**Formation energies of crystals of space group Pmc2_1 that contain arsenic: calculated values**

Please find below the formation energies of 9 crystals of space group Pmc2_1 that contain arsenic, which I calculated with PBE in Quantum ESPRESSO 7.5. The column for mean atomic mass requires no calculation, since it follows from the formula.

| crystal | mean atomic mass (u) | formation energy (eV/atom) |
|---|---|---|
| GaInAs2 | 83.60 | −0.270 |
| AlGaAsN | 46.41 | −0.434 |
| Li2MnFeAs2O8 | 28.75 | −1.436 |
| Al2AsP | 39.96 | −0.553 |
| GaInAsP | 72.61 | −0.292 |
| Ga2SbAs | 84.03 | −0.223 |
| AlNi2As | 54.82 | −0.376 |
| Ga2AsP | 61.34 | −0.371 |
| Ru2AsP | 77.01 | −0.386 |

Crystals with a higher mean atomic mass tend, on the whole, to have a higher formation energy as well. An exception can be seen in Ru2AsP, whose mean atomic mass (77.01 u) is higher than that of Ga2AsP (61.34 u), while its formation energy (−0.386 eV/atom) is lower than that of Ga2AsP (−0.371 eV/atom). The formation energy is highest for Ga2SbAs and lowest for Li2MnFeAs2O8, at −0.223 eV/atom and −1.436 eV/atom. The 5 crystals that contain gallium have a mean formation energy of −0.318 eV/atom, the others one of −0.688 eV/atom.